# Table of electron affinity, band gap, ionisation energy and surface energy for films with (100) faces

For 9 films with (100) faces, the electron affinity, band gap, ionisation energy and surface energy were calculated with PBEsol, using the unnamed code, and are collected in the following table.

| crystal | crystal structure | film | electron affinity (eV) | band gap (eV) | ionisation energy (eV) | surface energy (J/m²) |
|---|---|---|---|---|---|---|
| PbO2(100) | Pbcn | 5.1 Å | 6.918 | 0.54 | 7.5 | 1.079 |
| V2CuO6(100) | P-1 | 3.5 Å | 5.992 | 0.46 | 6.5 | 0.290 |
| NbAlO4(100) | P2_1 | 14.6 Å | 4.947 | 2.57 | 7.5 | 1.259 |
| SiO2(100) | Pna2_1 | 10.2 Å | 4.553 | 2.37 | 6.9 | 2.043 |
| Pb3Te2S(100) | I4/mmm | 8.9 Å | 4.037 | 0.69 | 4.7 | 0.226 |
| Ga5Sb3As2(100) | Imm2 | 8.4 Å | 3.987 | 0.70 | 4.7 | 0.581 |
| SrTiO3(100) | I4/mcm | 8.2 Å | 3.733 | 2.47 | 6.2 | 1.133 |
| Lu4S5O(100) | C2 | 4.9 Å | 3.288 | 2.09 | 5.4 | 0.712 |
| Sr2TiO4(100) | I4/mmm | 7.7 Å | 1.660 | 2.40 | 4.1 | 1.023 |

Where the surface energy is higher, the band gap is mostly larger too. This does not hold for PbO2(100) and Ga5Sb3As2(100). The surface energy of PbO2(100) is higher (1.079 J/m² against 0.581 J/m²), but its band gap is smaller, at 0.54 eV against 0.70 eV.